**Ruthenium vacancies compared by outward shift of the neighbours, maximum shift of a host atom and defect formation energy**

Here 8 ruthenium vacancies appear with their outward shift of the neighbours, maximum shift of a host atom and defect formation energy, each computed with r2SCAN using VASP.

```
crystal,crystal structure,defect,mean outward shift of neighbours (Å),max. shift of a host atom (Å),defect formation energy (eV)
RuTe2,Pa-3,"Ru vacancy, cell of 23 atoms",0.04,0.0,1.3
Al4RhRu3,Im-3m,"Ru vacancy, cell of 31 atoms",0.03,0.0,1.7
Al2Ru,Fddd,"Ru vacancy, cell of 23 atoms",-0.01,0.1,1.5
NiRu,R-3m,"Ru vacancy, cell of 31 atoms",-0.04,0.1,1.5
RuGe,CsCl type,"Ru vacancy, cell of 31 atoms",-0.05,0.1,1.4
YRu2Si2,I4/mmm,"Ru vacancy, cell of 24 atoms",-0.09,0.1,2.6
AlAgRhRu,F-43m,"Ru vacancy, cell of 31 atoms",-0.10,0.3,-0.6
PdRuSi4,R-3m,"Ru vacancy, cell of 23 atoms",-0.18,1.4,1.8
```

The outward shift of the neighbours peaks at 0.04 Å for the Ru vacancy in RuTe2 and bottoms out at -0.18 Å for the Ru vacancy in PdRuSi4. In most pairs of crystals, the one with the larger outward shift of the neighbours has the smaller maximum shift of a host atom.